**Fermi velocity and mean nearest-neighbour distance of crystals that contain indium**

Below you'll find the Fermi velocity and mean nearest-neighbour distance of 10 crystals that contain indium. Everything was calculated in SIESTA at the AM05 level. Just to be clear, the mean atomic mass comes from the formula, not from the calculations.

| crystal | mean Fermi velocity (×10⁵ m/s) | mean atomic mass (u) | mean nearest-neighbour distance (Å) |
|---|---|---|---|
| MgIn (P4/mmm) | 13.2 | 69.6 | 3.16 |
| InCuAg2 (I-4m2) | 13.1 | 98.5 | 2.84 |
| InAg2Au (P4/mmm) | 12.2 | 131.9 | 2.88 |
| In3Ag (P-3m1) | 10.5 | 113.1 | 3.03 |
| InAgSb2 (C2/m) | 10.3 | 116.6 | 3.00 |
| InAgBi2 (Immm) | 8.7 | 160.2 | 2.97 |
| ZrInCN (P4/mmm) | 7.5 | 58.0 | 2.30 |
| MnInNi2 (Heusler) | 4.5 | 71.8 | 2.59 |
| GaInAsN (P3m1) | 3.9 | 68.4 | 2.26 |
| CrInCN (P4/mmm) | 3.5 | 48.2 | 2.23 |

Roughly speaking, crystals with a larger mean nearest-neighbour distance tend to have a higher Fermi velocity too. InAgSb2 and InCuAg2 don't follow the trend. The mean nearest-neighbour distance of InAgSb2 is 3.00 Å, that of InCuAg2 2.84 Å, yet InAgSb2 has the lower Fermi velocity: 10.3 ×10⁵ m/s against 13.1 ×10⁵ m/s. The largest mean nearest-neighbour distance in the table belongs to MgIn, at 3.16 Å, and the smallest to CrInCN, at 2.23 Å.